We calculated the density of states near the Fermi level, density, mean nearest-neighbour distance and formation energy for 9 crystals that contain lead with rev-vdW-DF2 in Quantum ESPRESSO 7.5, and the results are listed below.

```
crystal,DOS within 0.2 eV of the Fermi level (states/eV per atom),density (g/cm³),mean nearest-neighbour distance (Å),formation energy (eV/atom)
GePb4C3 (R3m),0.224,8.850,2.3663,1.2510
GePb4C3 (Pmm2),0.463,8.809,2.2964,1.0981
RuPbN2 (R3m),0.620,8.802,2.0089,0.5292
TiPbTe3 (R3m),0.557,6.957,2.8762,-0.4706
GePbTeC (R3m),0.242,8.037,2.2991,0.3479
Si2Pb3C3 (P3m1),0.196,8.320,2.0528,0.5190
GePbH8 (Amm2),0.186,4.583,1.1127,0.2353
SiPb6C3 (R3m),0.450,9.642,2.3490,0.6940
Al2CuPbS5 (P3m1),0.490,4.768,2.4689,-0.7545
```

There is a tendency here: a higher density usually goes along with a higher formation energy. The trend is not followed by TiPbTe3 and GePbH8. The density of TiPbTe3 is higher (6.957 g/cm³, against 4.583 g/cm³ for GePbH8), while the formation energy of TiPbTe3, at -0.4706 eV/atom, is lower than the 0.2353 eV/atom of GePbH8. The formation energy runs from -0.7545 eV/atom for Al2CuPbS5 up to 1.2510 eV/atom for GePb4C3 (R3m). We can split the table into two groups: 5 crystals that contain carbon, with a mean formation energy of 0.7820 eV/atom, and the rest, with a mean of -0.1151 eV/atom.